The table contains 7 bismuth-doped crystals. For each crystal it shows the substitution energy, maximum atomic spin moment and gap between filled and empty levels, calculated with PBEsol in VASP.

```
crystal    crystal structure                                                               defect  substitution energy (eV)  max. spin moment of an atom (μB)  gap between filled and empty levels (eV)
MgGa2GeN4               Pmm2    Bi-doped, +2% biaxial strain in the (001) plane, cell of 32 atoms                      3.53                               0.2                                      0.00
MgTe                    Imm2  Bi-doped, +0.5% biaxial strain in the (110) plane, cell of 32 atoms                      2.67                               0.3                                      0.00
ZnSnO3                   R32                                           Bi-doped, cell of 40 atoms                      2.52                               0.1                                      0.00
SnSiO4                C222_1                                           Bi-doped, cell of 24 atoms                      2.31                               0.2                                      0.35
SnS2                   I-42d                                           Bi-doped, cell of 30 atoms                      1.60                               0.1                                      0.20
Ga2TeS2               I4_1md                                           Bi-doped, cell of 40 atoms                      1.19                               0.4                                      0.52
NiSb2O4             P4_2/mbc                                           Bi-doped, cell of 28 atoms                      0.42                               1.5                                      0.15
```

As a rule of thumb for this table, the higher the substitution energy, the smaller the gap between filled and empty levels. Not every pair of crystals follows it. Bi-doped SnSiO4 and Bi-doped NiSb2O4 do not follow this tendency. Bi-doped SnSiO4 has the higher substitution energy (2.31 eV against 0.42 eV), but its gap between filled and empty levels is larger (0.35 eV against 0.15 eV).